Calculated change in volume per atom and distance to the site's neighbours of point defects in crystals that contain indium

Values of change in volume per atom and distance to the site's neighbours are given for 11 point defects in crystals that contain indium. All were calculated with PBE in VASP 6.6.1.

| crystal | crystal structure | defect | change in volume (%) | mean distance to neighbours (Å) |
|---|---|---|---|---|
| GaIn2As2P | P3m1 | Si-doped, cell of 24 atoms | -1.760 | 2.400 |
| GaIn2As3 | P3m1 | Pb-doped, cell of 36 atoms | 2.161 | 2.832 |
| Al2Ga2InSb5 | R3m | Te-doped, cell of 30 atoms | 0.964 | 2.880 |
| Al2GaInN4 | Cm | 25% Mg | 2.770 | 2.071 |
| AlIn3N4 | R3m | Pb-doped, cell of 32 atoms | 1.325 | 2.229 |
| YSc2In2N5 | R3m | 6.67% C | 0.775 | 2.381 |
| Al2Ga3InN6 | Cm | C-doped, cell of 24 atoms | 0.922 | 2.046 |
| AlInBiAs | P3m1 | Be-doped, cell of 36 atoms | -1.648 | 2.487 |
| AlIn2SbP2 | I-4m2 | Ge-doped, cell of 30 atoms | -0.324 | 2.580 |
| Nb6AlIn | Pm-3 | 8.33% Ta | 0.031 | 3.050 |
| InAgSe2 | I-42d | Cd-doped, cell of 32 atoms | -0.501 | 2.674 |

The data give no consistent trend of change in volume per atom with distance to the site's neighbours.